# On the mean nearest-neighbour distance, formation energy and density of crystals of space group Pnma

For 11 crystals of space group Pnma, the table gives the mean nearest-neighbour distance, formation energy and density as calculated with PBE in VASP.

```
crystal   mean nearest-neighbour distance (Å)  formation energy (eV/atom)  density (g/cm³)
Li3NO4                                  1.581                       -1.26              2.3
MnAsS                                   2.396                       -0.28              4.3
CdSbS2Cl                                2.577                       -0.58              4.5
PbSnS3                                  2.600                       -0.44              5.6
MgRuO3                                  1.992                       -1.62              5.6
TiNiSi                                  2.401                       -0.85              5.6
ZnSnO3                                  2.042                       -1.50              6.7
MnNiP                                   2.241                       -0.58              7.0
TiNiGe                                  2.456                       -0.67              7.1
PdSi                                    2.460                       -0.54              7.4
PbZrO3                                  2.211                       -2.50              8.0
```

The formation energy ranges from -2.50 eV/atom for PbZrO3 to -0.28 eV/atom for MnAsS. In most cases, where the mean nearest-neighbour distance is larger, the formation energy is higher too.

The tendency does not hold for CdSbS2Cl and MnAsS. Although CdSbS2Cl has a larger mean nearest-neighbour distance (2.577 Å, compared with 2.396 Å), its formation energy is lower: -0.58 eV/atom against -0.28 eV/atom. The 4 crystals that contain oxygen have a mean formation energy of -1.72 eV/atom, the others one of -0.56 eV/atom.